The values of work function and density of states near the Fermi level shown here for 8 films with (10-10) faces were obtained from calculations with r2SCAN, run in VASP 6.6.1. The crystal structures used here had been relaxed beforehand with LDA.

```
crystal	crystal structure	film	work function (eV)	DOS within 0.2 eV of the Fermi level (states/eV per atom)
CuSn(10-10)	NiAs type	14.1 Å	4.481	0.391
MnPdGe(10-10)	P-62m	16.0 Å	4.446	0.342
TiO(10-10)	P-62m	11.4 Å	3.875	0.479
Al5W(10-10)	P6_322	4.2 Å	4.571	0.656
ScRuGe(10-10)	P-62m	17.8 Å	3.989	0.425
CoPd(10-10)	P-3m1	9.1 Å	4.891	0.745
YMgGa(10-10)	P-62m	6.2 Å	3.013	0.998
Hf2CN(10-10)	P-3m1	8.2 Å	3.519	0.523
```

The density of states near the Fermi level ranges from 0.342 states/eV per atom for MnPdGe(10-10) to 0.998 states/eV per atom for YMgGa(10-10). In this table, density of states near the Fermi level and work function show no clear relation to each other.